The table lists the minimum direct gap and ionisation energy of 11 films that contain indium, calculated with LDA in CP2K. Structures come from an earlier relaxation with PBEsol.

```
crystal	crystal structure	film	minimum direct gap (eV)	ionisation energy (eV)
InCuO2(11-20)	P6_3/mmc	8.3 Å	0.21	4.9
Al5InAs3P3(010)	Cm	6.0 Å	0.36	5.5
Al3In2As5(11-20)	R3m	6.2 Å	0.48	5.3
ScIn2Cu3O6(010)	C2/m	9.8 Å	0.62	4.8
InCuTe2(110)	I-42d	6.5 Å	0.68	5.0
InAgS2(11-20)	P3m1	8.2 Å	0.79	5.8
InAs(110)	zinc blende	8.6 Å	0.80	5.0
AlInCu2O4(10-10)	P-3m1	8.0 Å	0.91	5.3
InTlTe2(101)	I4/mcm	8.1 Å	1.00	5.0
CsInTe3(010)	P2_1/c	6.6 Å	1.58	4.6
AlInSbAs(11-20)	P3m1	4.3 Å	1.68	5.5
```

No clear trend connects the ionisation energy with the minimum direct gap here. Of all entries, InAgS2(11-20) reaches the highest ionisation energy with 5.8 eV, while CsInTe3(010) stays at 4.6 eV, the lowest value listed. The 3 crystals that contain tellurium have a mean ionisation energy of 4.9 eV, the others one of 5.3 eV.